Worked example: effective hole mass, density and minimum direct gap of crystals that contain yttrium

Using VASP at the PBE level, we computed the effective hole mass, density and minimum direct gap of 17 crystals that contain yttrium. The table collects these results. Unlike the other values, the mean atomic mass needs no calculation beyond the formula.

| crystal | structure | mean atomic mass (u) | hole mass (mₑ) | density (g/cm³) | minimum direct gap (eV) |
|---|---|---|---|---|---|
| LuYTa2O8 | C2 | 62.81 | 1.880 | 8.51 | 4.192 |
| Y2TaNbO8 | C2 | 48.30 | 1.808 | 6.39 | 3.978 |
| LaYZnO4 | I4mm | 51.03 | 0.712 | 6.30 | 2.477 |
| La2YAl3O9 | Cmmm | 39.44 | 0.867 | 6.07 | 3.498 |
| YNbO4 | P2/c | 40.97 | 1.786 | 5.46 | 3.769 |
| YSc2Al2InN6 | C2 | 35.97 | 0.443 | 5.23 | 1.992 |
| YSc2Al2N5 | R-3m | 30.28 | 0.437 | 4.60 | 1.433 |
| YScAl2N4 | Cmmm | 30.48 | 0.269 | 4.53 | 0.837 |
| YClO | P4/nmm | 46.79 | 0.972 | 4.51 | 5.125 |
| KYTi2O6 | P4/mmm | 31.97 | 1.433 | 4.49 | 2.036 |
| YAl4N5 | Immm | 26.69 | 0.443 | 4.48 | 1.870 |
| Y2ScAlN4 | Pmm2 | 38.22 | 0.359 | 4.37 | 1.369 |
| YSc3Al2N6 | Cm | 30.15 | 0.466 | 4.34 | 0.736 |
| YScAl2O6 | P3m1 | 28.38 | 1.294 | 4.25 | 2.982 |
| Y2Se2S | P-6m2 | 73.56 | 0.296 | 4.06 | 1.659 |
| Y2Mg3Sb4 | P-43m | 81.97 | 0.377 | 3.81 | 1.476 |
| CsYSO | Pmm2 | 67.47 | 0.933 | 3.65 | 1.465 |

The minimum direct gap is largest for YClO, at 5.125 eV, and smallest for YSc3Al2N6, at 0.736 eV. In most cases, the crystal with the larger minimum direct gap also has the larger effective hole mass. Y2Se2S and YSc3Al2N6 go against this. The minimum direct gap is larger for Y2Se2S (1.659 eV) than for YSc3Al2N6 (0.736 eV), whereas the effective hole mass of Y2Se2S, 0.296 mₑ, is smaller than that of YSc3Al2N6, 0.466 mₑ. One more exception: the minimum direct gap is larger for YSc2Al2InN6 (1.992 eV) than for CsYSO (1.465 eV), but the effective hole mass of YSc2Al2InN6, 0.443 mₑ, is smaller than the 0.933 mₑ found for CsYSO.